## Computed band gap and effective electron mass for crystals that contain oxygen

In this section I turn to 7 crystals that contain oxygen. Their band gap and effective electron mass, as listed below, come from calculations with PBEsol+U that I carried out in SIESTA 5.4.2. The atomic positions and cell shapes are those obtained by an earlier relaxation with LDA. Note that only the mean atomic mass is not calculated here: it is determined by the formula.

```
crystal,structure,band gap (eV),mean atomic mass (u),electron mass (mₑ)
SrTiSeO2,Pmm2,1.62,49.3,0.539
BaTiO3,cubic perovskite,2.20,46.6,0.615
CaTiSeO2,Pmm2,1.65,39.8,0.532
NbInPb2O6,P4/mmm,0.92,71.8,0.417
TaSbO5,Pm,1.20,54.7,0.472
Li2TaSbO6,R3,3.11,41.3,0.714
InPb2SbO6,P4/mmm,0.65,74.7,0.307
```

On the whole, crystals with a larger band gap also have a larger effective electron mass, although the rule is not without exceptions. I note an exception in CaTiSeO2 and SrTiSeO2. Although CaTiSeO2 has a larger band gap (1.65 eV) than SrTiSeO2 (1.62 eV), its effective electron mass of 0.532 mₑ is smaller than the 0.539 mₑ found for SrTiSeO2. The largest effective electron mass in the table belongs to Li2TaSbO6 and the smallest to InPb2SbO6.

Whether all of these crystals can be synthesised is not something these calculations reveal, and some of them exist only on paper.